**Crystals that contain aluminium: static permittivity, Young's modulus and formation energy**

Listed are 14 crystals that contain aluminium with their static permittivity, Young's modulus and formation energy, as calculated with LDA in VASP 6.6.1.

| crystal | structure | static relative permittivity | Young's modulus (GPa) | formation energy (eV/atom) |
|---|---|---|---|---|
| Al5GaN6 | P31m | 8.64 | 305.7 | −1.586 |
| VAlO4 | Cmcm | 9.01 | 181.3 | −2.977 |
| GaAlN2 | P-4m2 | 9.01 | 294.5 | −1.263 |
| AlAgO2 | R-3m | 10.47 | 183.8 | −2.327 |
| AlP | zinc blende | 10.47 | 120.1 | −0.606 |
| Al4AsP3 | Pmm2 | 10.72 | 116.0 | −0.567 |
| Al3AsP2 | P3m1 | 10.78 | 114.4 | −0.553 |
| Al3AsP2 | Imm2 | 10.81 | 114.6 | −0.556 |
| Al2AsP | R3m | 10.94 | 111.8 | −0.529 |
| AlAuO2 | R-3m | 13.13 | 212.9 | −2.245 |
| YAl3O6 | R3 | 13.18 | 288.7 | −3.545 |
| ScAlO3 | R-3 | 14.82 | 272.8 | −3.668 |
| MgZrAlIr | F-43m | 36.86 | 175.1 | −0.683 |
| Sc2AlInN4 | P2/m | 47.76 | 342.8 | −1.454 |

The Young's modulus is highest for Sc2AlInN4, at 342.8 GPa, and lowest for Al2AsP, at 111.8 GPa. The Young's modulus and the formation energy largely run against each other: a higher Young's modulus usually comes with a lower formation energy. An exception: the Young's modulus of GaAlN2 is higher than that of VAlO4 (294.5 GPa against 181.3 GPa), whereas its formation energy is higher (−1.263 eV/atom against −2.977 eV/atom).